**Crystals of space group I-42d that contain phosphorus: calculated lattice parameter a and density**

For 10 crystals of space group I-42d that contain phosphorus, the table reports lattice parameter a and density as obtained from calculations with PET-OMat-S. These calculations were carried out in UPET. Unlike the other columns, the mean atomic mass comes from the formula alone.

\begin{tabular}{lrrr}
\hline
crystal & mean atomic mass (u) & a (Å) & density (g/cm³) \\
\hline
GePbP2 & 85.4 & 6.744 & 5.7 \\
CdPbP2 & 95.4 & 6.067 & 5.7 \\
CdSnP2 & 73.3 & 5.984 & 4.6 \\
CdGeP2 & 61.7 & 5.809 & 4.4 \\
CuGeP2 & 49.5 & 5.387 & 4.3 \\
CdSiP2 & 50.6 & 5.728 & 3.9 \\
AlInP2 & 50.9 & 5.727 & 3.6 \\
BeGeP2 & 35.9 & 5.207 & 3.4 \\
MgSnP2 & 51.2 & 5.937 & 3.3 \\
LiPN2 & 16.5 & 4.570 & 2.9 \\
\hline
\end{tabular}

- Across the table, the lattice parameter a is largest for GePbP2 and smallest for LiPN2. The two values are 6.744 Å and 4.570 Å.
- The data show a tendency for the mean atomic mass and the lattice parameter a to move together. A crystal with a higher mean atomic mass mostly has a larger lattice parameter a.
- A counterexample is found in CdPbP2 and GePbP2. With 95.4 u against 85.4 u, CdPbP2 has the higher mean atomic mass. With 6.067 Å against 6.744 Å, its lattice parameter a is still smaller than that of GePbP2.
- In the series CdSiP2 5.728 Å, CdGeP2 5.809 Å, CdSnP2 5.984 Å, CdPbP2 6.067 Å, one element moves down a group while the rest stays fixed. The lattice parameter a rises at every step.